Table of density of states near the Fermi level and Fermi velocity, crystals of two elements

The table holds calculated density of states near the Fermi level and Fermi velocity of 10 crystals of two elements. Method: LDA. Program: FLEUR. These calculations start from structures relaxed with another method, PBE+D3(BJ). The mean atomic mass is not a calculated result. It follows from the formula.

| crystal | structure | mean atomic mass (u) | DOS within 0.2 eV of the Fermi level (states/eV per atom) | mean Fermi velocity (×10⁵ m/s) |
|---|---|---|---|---|
| HfTe2 | CdI2 type | 144.56 | 0.3 | 5.22 |
| ZrTe2 | CdI2 type | 115.47 | 0.3 | 5.36 |
| AlSb | R-3m | 74.37 | 0.4 | 10.99 |
| PdTe2 | CdI2 type | 120.54 | 0.5 | 6.78 |
| TiTe2 | CdI2 type | 101.02 | 0.5 | 4.48 |
| NiTe2 | CdI2 type | 104.63 | 0.5 | 6.31 |
| RhTe2 | CdI2 type | 119.37 | 0.5 | 6.58 |
| TiCl2 | CdI2 type | 39.59 | 0.7 | 2.72 |
| NbO2 | R-3m | 41.63 | 0.8 | 2.71 |
| MnS | P4/nmm | 43.50 | 0.9 | 2.43 |

Split the table by whether the crystals contain tellurium. The 6 that do have a mean density of states near the Fermi level of 0.4 states/eV per atom. The others have a mean of 0.7 states/eV per atom. Where the mean atomic mass is higher, the density of states near the Fermi level is mostly lower. Compare PdTe2 and AlSb. For PdTe2, the mean atomic mass is 120.54 u, for AlSb it is 74.37 u. So the mean atomic mass of PdTe2 is higher. But the density of states near the Fermi level of PdTe2, 0.5 states/eV per atom, is higher than that of AlSb, 0.4 states/eV per atom.